For 12 crystals that contain zinc, the effective electron mass and band gap were calculated with mBJ using VASP, and the results are given below. Structural relaxation had been done earlier with PBEsol, and those structures were used as input. The mean atomic mass required no calculation. It was determined from the formula of each crystal.

```
crystal,structure,electron mass (mₑ),mean atomic mass (u),band gap (eV)
ZnBe6CdO8,Imm2,0.544,22.5,4.551
ZnSnTeSe,P3m1,0.505,97.7,0.993
Mg3ZnS2O2,Cmmm,0.436,29.3,3.676
MgZnGe2O6,Cm,0.419,33.1,3.493
ZnCdSi2O6,Cm,0.411,33.0,2.973
Mg2Zn3O5,Cm,0.391,32.5,3.361
ZnNi3O4,R-3m,0.359,38.2,3.712
Mg3ZnS4,Cmmm,0.340,33.3,2.679
MgZn2Se3,P3m1,0.218,65.3,2.974
Mg2ZnCdTe4,P-4m2,0.209,92.1,2.567
ZnTe,zinc blende,0.165,96.5,2.573
ZnCd4Te5,R3m,0.153,115.3,1.828
```

Crystals with a higher mean atomic mass mostly had a smaller effective electron mass. One exception was ZnSnTeSe: its mean atomic mass was higher than that of Mg3ZnS4 (97.7 u against 33.3 u), yet its effective electron mass was larger (0.505 mₑ against 0.340 mₑ). Averaged over the 6 crystals that contain oxygen, the effective electron mass was 0.427 mₑ. For the remaining crystals the mean was 0.265 mₑ.